### Density, elastic constant C11 and Young's modulus of crystals of two elements

Below you'll find density, elastic constant C11 and Young's modulus of 13 crystals of two elements, as calculated with PBEsol in VASP.

| crystal | structure | density (g/cm³) | C11 (GPa) | Young's modulus (GPa) |
|---|---|---|---|---|
| Cs2O | R-3m | 4.6 | 23.06 | 8.47 |
| MgAu2 | I4/mmm | 13.5 | 111.93 | 56.87 |
| LuTe | rock salt | 9.5 | 193.96 | 58.69 |
| IrSi2 | fluorite | 9.0 | 215.56 | 72.81 |
| Si5Pb | P3m1 | 4.2 | 119.82 | 91.87 |
| LiH | rock salt | 0.8 | 91.83 | 96.84 |
| Ta3Nb2 | I4/mmm | 13.7 | 284.50 | 158.03 |
| Ta3Pd2 | I4/mmm | 15.3 | 265.44 | 182.44 |
| NiO | R-3m | 7.1 | 324.56 | 207.89 |
| Pd8Mo | I4/mmm | 12.0 | 342.65 | 210.93 |
| Ta3Si | Pm-3n | 14.5 | 378.77 | 222.92 |
| GaN | R-3m | 5.9 | 306.41 | 233.13 |
| AlRe3 | Fm-3m | 17.0 | 405.92 | 280.50 |

There is a tendency for elastic constant C11 and Young's modulus to rise together: where the elastic constant C11 is higher, the Young's modulus is usually higher too. An exception shows up with LuTe, whose elastic constant C11 of 193.96 GPa is higher than that of LiH (91.83 GPa). Its Young's modulus, 58.69 GPa, is nonetheless lower than the 96.84 GPa of LiH. One more exception concerns Pd8Mo and GaN. The elastic constant C11 is 342.65 GPa for Pd8Mo and 306.41 GPa for GaN, so the elastic constant C11 of Pd8Mo is higher. Even so, Pd8Mo ends up with a Young's modulus of 210.93 GPa, which is lower than the 233.13 GPa of GaN.